For 13 films that contain lithium I have computed the surface energy and electron affinity with LDA, using VASP 6.6.1. The results are collected in the table below.

| crystal | crystal structure | film | surface energy (J/m²) | electron affinity (eV) |
|---|---|---|---|---|
| RbLiO(11-20) | P6_3/mmc | 6.8 Å | 0.621 | 1.13 |
| Li3AlGa2O6(100) | C2/m | 12.9 Å | 1.918 | 3.33 |
| LiAgS(100) | Cmcm | 4.5 Å | 0.443 | 3.46 |
| Li3Sb(111) | Cu3Au type | 4.7 Å | 0.443 | 4.31 |
| Li2LuCl5(100) | I4/m | 4.0 Å | 0.676 | 5.06 |
| LiTaO3(11-20) | R3c | 5.1 Å | 1.360 | 2.75 |
| Li3ICl2(100) | I4/mmm | 3.9 Å | 0.217 | 2.18 |
| SrLiSb(010) | Pnma | 7.1 Å | 0.778 | 2.43 |
| LiSi2N3(110) | Cmc2_1 | 13.7 Å | 1.992 | 2.22 |
| Li2CuO2(010) | Immm | 3.6 Å | 0.759 | 3.11 |
| LiNbO3(11-20) | R3c | 10.1 Å | 1.363 | 4.20 |
| Li2Bi2Se3S(100) | Imm2 | 5.6 Å | 0.266 | 4.17 |
| LiZnSb(11-20) | P6_3mc | 6.5 Å | 0.616 | 4.36 |

The largest electron affinity in the table belongs to Li2LuCl5(100) and the smallest to RbLiO(11-20). For these crystals, surface energy and electron affinity seem to vary independently of one another.